The following table gives calculated lattice parameter c, entropy at 298 K, Grüneisen parameter and volume per atom for 6 crystals of space group R3c that contain oxygen. The calculations used PET-OMAD-S and were carried out with UPET.

```
crystal  c (Å)  entropy at 298 K (J/(K·mol of atoms))  Grüneisen parameter at 300 K  volume per atom (Å³)
NaNbO3   13.73                                  21.39                           1.1                11.983
LiNbO3   13.84                                  17.77                           1.2                10.517
AlInO3   13.34                                  16.30                           0.9                10.217
ScAlO3   13.17                                  14.00                           1.0                 9.751
LiOsO3   13.26                                  18.49                           1.1                 9.655
AlGaO3   13.20                                  13.77                           1.4                 9.115
```

In general, a larger lattice parameter c is accompanied by a larger volume per atom, with some exceptions. One case that departs from this is LiNbO3, whose lattice parameter c of 13.84 Å exceeds the 13.73 Å of NaNbO3, while its volume per atom of 10.517 Å³ is smaller than the 11.983 Å³ of NaNbO3. Within the table, the lattice parameter c is largest for LiNbO3, at 13.84 Å, and smallest for ScAlO3, at 13.17 Å. The 3 crystals that contain aluminium have a mean lattice parameter c of 13.24 Å, compared with 13.61 Å for the others.